Calculations with SevenNet-l3i5, performed in SevenNet, yield the Young's modulus and volume per atom of the 18 crystals that contain niobium listed below.

```
crystal      structure  Young's modulus (GPa)  volume per atom (Å³)
GdNbSe4           C2/c                   49.3                  25.6
NbTeF2          P4/mmm                   90.4                  23.3
Cs3NbO8          I-42m                   19.9                  20.4
Nb2WMo3           Cmm2                  124.4                  16.6
ZrNbSiC            R3m                  211.4                  15.1
TiNbAl2Ru4        R-3m                  168.6                  14.6
NbW3Si6Ge2        C2/m                  238.6                  14.4
TaNb5Fe7           R3m                  173.5                  14.2
Ti3NbAl2C2       P-6m2                  181.6                  14.2
Ba2SrNb3O9      P4/mmm                  194.3                  14.1
K2NbSbO6          Amm2                  220.5                  13.3
Ti2NbCo8W         Pmm2                  188.9                  12.3
Ti6NbCo16Mo      I-42m                  184.6                  12.3
TaNb3O8           Cmmm                  185.5                  12.3
Hf3NbN4          Pm-3m                  270.6                  11.5
TiNb2N3           C2/m                  245.9                  10.6
TiTaNbN3          I4mm                  218.0                  10.5
Ti3NbN4          Pm-3m                  323.1                  10.0
```

- The largest volume per atom in the table belongs to GdNbSe4, with 25.6 Å³, and the smallest to Ti3NbN4, with 10.0 Å³.
- A higher Young's modulus goes, as a rule, with a smaller volume per atom.
- A counterexample is provided by NbW3Si6Ge2 and Ti6NbCo16Mo. The Young's modulus is 238.6 GPa for NbW3Si6Ge2 and 184.6 GPa for Ti6NbCo16Mo, so that of NbW3Si6Ge2 is higher. The volume per atom is 14.4 Å³ for NbW3Si6Ge2 and 12.3 Å³ for Ti6NbCo16Mo, so that of NbW3Si6Ge2 is larger.
- Of the crystals listed, 4 contain nitrogen. Their mean volume per atom is 10.7 Å³, while that of the others is 15.9 Å³.